Crystals of space group P-3m1 that contain carbon: maximum instantaneous d-shell moment, maximum lasting d-shell moment, Sommerfeld coefficient and quasiparticle mass enhancement

I ran PBEsol+DMFT calculations in w2dynamics for 11 crystals of space group P-3m1 that contain carbon, and the table collects their maximum instantaneous d-shell moment, maximum lasting d-shell moment, Sommerfeld coefficient and quasiparticle mass enhancement. Structure relaxation was done earlier with r2SCAN, and I kept those structures here. The DMFT results are for the paramagnetic state at 600 K.

| crystal | max. instantaneous moment of a d shell (μB) | max. lasting moment of a d shell (μB) | Sommerfeld coefficient γ (mJ/(K²·mol of atoms)) | mass enhancement |
|---|---|---|---|---|
| ZrNbC2 | 1.658 | 0.077 | 0.585 | 1.040 |
| Nb2VC3 | 1.761 | 0.179 | 1.209 | 1.143 |
| HfMo2C3 | 1.740 | 0.109 | 1.401 | 1.105 |
| Zr2VC3 | 1.734 | 0.192 | 1.291 | 1.144 |
| Zr2Nb4C3 | 1.698 | 0.104 | 2.071 | 1.053 |
| TiAlWC | 1.551 | 0.039 | 0.818 | 1.044 |
| Ti2Nb4C3 | 1.696 | 0.110 | 2.449 | 1.093 |
| HfNb2C3 | 1.651 | 0.074 | 0.685 | 1.039 |
| ZrTiC2 | 1.479 | 0.062 | 0.392 | 1.023 |
| Ti2VC3 | 1.714 | 0.134 | 1.006 | 1.127 |
| Ta2NbC3 | 1.657 | 0.060 | 0.635 | 1.022 |

Where the maximum lasting d-shell moment is larger, the quasiparticle mass enhancement is usually larger too. HfNb2C3 does not fit the trend. Compared with TiAlWC, its maximum lasting d-shell moment is larger (0.074 μB against 0.039 μB), while its quasiparticle mass enhancement is smaller (1.039 against 1.044). Maximum lasting d-shell moment ranges from 0.039 μB for TiAlWC up to 0.192 μB for Zr2VC3. Of the entries, 3 contain vanadium. Their mean maximum lasting d-shell moment is 0.168 μB, while the other crystals come to 0.079 μB.